Computed minimum optical phonon frequency and bulk modulus for crystals of space group Pmm2

With PET-OMat-S in UPET, the minimum optical phonon frequency and bulk modulus were calculated for 12 crystals of space group Pmm2. The table collects the results. Of the listed quantities, only the mean atomic mass is not a calculated result, since the formula fixes it.

| crystal | min. optical phonon at Γ (cm⁻¹) | mean atomic mass (u) | bulk modulus (GPa) |
|---|---|---|---|
| NbPtIrW5 | 75 | 174.9 | 274.26 |
| ErZrHf2 | 76 | 153.9 | 81.68 |
| HfTiCuBi3 | 49 | 152.8 | 73.30 |
| AlGa2InSb4 | 40 | 96.0 | 41.66 |
| In2Cu3Ag3 | 68 | 93.0 | 90.36 |
| GaNi6Bi | 91 | 78.9 | 157.03 |
| In6AsP5 | 45 | 76.6 | 56.12 |
| Ni3Cu3Sb2 | 89 | 76.3 | 132.14 |
| Fe2CoNi3Pd2 | 119 | 69.9 | 133.88 |
| CaMgAsI | 39 | 66.6 | 22.81 |
| ZrAl2Sn | 72 | 66.0 | 79.14 |
| Ti3Al3Ru2 | 54 | 53.3 | 143.36 |

At the top end of the bulk modulus range stands NbPtIrW5 with 274.26 GPa. The bottom end is CaMgAsI with 22.81 GPa. As a tendency, minimum optical phonon frequency and bulk modulus rise together. Entries with a higher minimum optical phonon frequency generally show a higher bulk modulus. Not every pair follows this. ErZrHf2 has a higher minimum optical phonon frequency than Ti3Al3Ru2, 76 cm⁻¹ against 54 cm⁻¹, yet its bulk modulus is lower: 81.68 GPa against 143.36 GPa. A mean bulk modulus of 62.71 GPa is found for the 3 crystals that contain indium, and one of 121.96 GPa for all others. With minimum optical phonon frequency values of 75 cm⁻¹ and 76 cm⁻¹, NbPtIrW5 and ErZrHf2 are almost alike in this respect. Their bulk modulus, however, differs clearly, at 274.26 GPa and 81.68 GPa.

Not all of the crystals here are known to be makeable, and calculations like these cannot show it. Some exist only on paper.